Crystals of two elements: Young's modulus, minimum direct gap and mean nearest-neighbour distance

The values in the table are not measured but calculated: Young's modulus, minimum direct gap and mean nearest-neighbour distance for 15 crystals of two elements, obtained with PBEsol in VASP 6.6.1.

| crystal | Young's modulus (GPa) | minimum direct gap (eV) | mean nearest-neighbour distance (Å) |
|---|---|---|---|
| K3Bi (Fm-3m) | 17 | 0.251 | 3.7030 |
| YP (zinc blende) | 19 | 1.513 | 2.6948 |
| Ag2S (Cmcm) | 26 | 0.973 | 2.4170 |
| CaCl2 (Pbcn) | 28 | 5.641 | 2.7134 |
| SrCl2 (fluorite) | 40 | 5.342 | 2.9950 |
| MgS (R3m) | 49 | 3.323 | 2.4449 |
| BeH2 (P3_121) | 60 | 5.620 | 1.4296 |
| Li2S (Pnma) | 64 | 3.956 | 2.4108 |
| Li3Sb (Fm-3m) | 66 | 2.452 | 2.8113 |
| SiSn (I2_12_12_1) | 92 | 0.200 | 2.4966 |
| La2O3 (P-4m2) | 103 | 2.206 | 2.3928 |
| SnO2 (I4_1/amd) | 135 | 1.864 | 2.0648 |
| Si2Ge (Imma) | 142 | 0.846 | 2.3682 |
| TiO2 (P4_2/mnm) | 284 | 1.831 | 1.9444 |
| B6Bi (R-3m) | 290 | 1.055 | 1.8179 |

In this set, no crystal has a Young's modulus above that of B6Bi (290 GPa), and none has one below that of K3Bi (17 GPa). On the whole, the Young's modulus decreases as the mean nearest-neighbour distance increases. A case that runs against it is Li3Sb, whose mean nearest-neighbour distance of 2.8113 Å exceeds the 2.4170 Å of Ag2S, while its Young's modulus of 66 GPa is higher than the value for Ag2S, 26 GPa. Of the crystals in the table, 3 contain oxygen. Their mean Young's modulus is 174 GPa, compared with 74 GPa for all the others.